## Crystals that contain aluminium: volume per atom and density

We calculated volume per atom and density for 9 crystals that contain aluminium with PET-MAD-S 1.6, using UPET, and put the results in the table below. The mean atomic mass follows directly from the chemical formula, so no calculation was needed for it.

```
crystal,volume per atom (Å³),mean atomic mass (u),density (g/cm³)
Al3GaIn2N6 (P3m1),12.2,38.70,5.3
AlN (zinc blende),10.4,20.49,3.3
ZrAl3 (Cu3Au type),17.2,43.04,4.2
Al2Ga2AsP3 (Fmm2),21.0,45.16,3.6
AlInAsN (Pmm2),18.3,57.68,5.2
AlIn5As6 (P-4m2),27.4,87.55,5.3
Al2In4SbAs5 (Cm),27.5,84.13,5.1
SrAl2Si2 (P-3m1),22.7,39.55,2.9
Al2S3 (P6_1),21.3,30.03,2.3
```

Of all the crystals listed, Al2In4SbAs5 comes out with the largest volume per atom, 27.5 Å³, while AlN has the smallest, 10.4 Å³. There's a general trend here: the larger the volume per atom, the higher the mean atomic mass, more or less. It doesn't hold for SrAl2Si2 compared with AlInAsN. Its volume per atom is larger (22.7 Å³ against 18.3 Å³), yet its mean atomic mass, at 39.55 u, is lower than that of AlInAsN, at 57.68 u.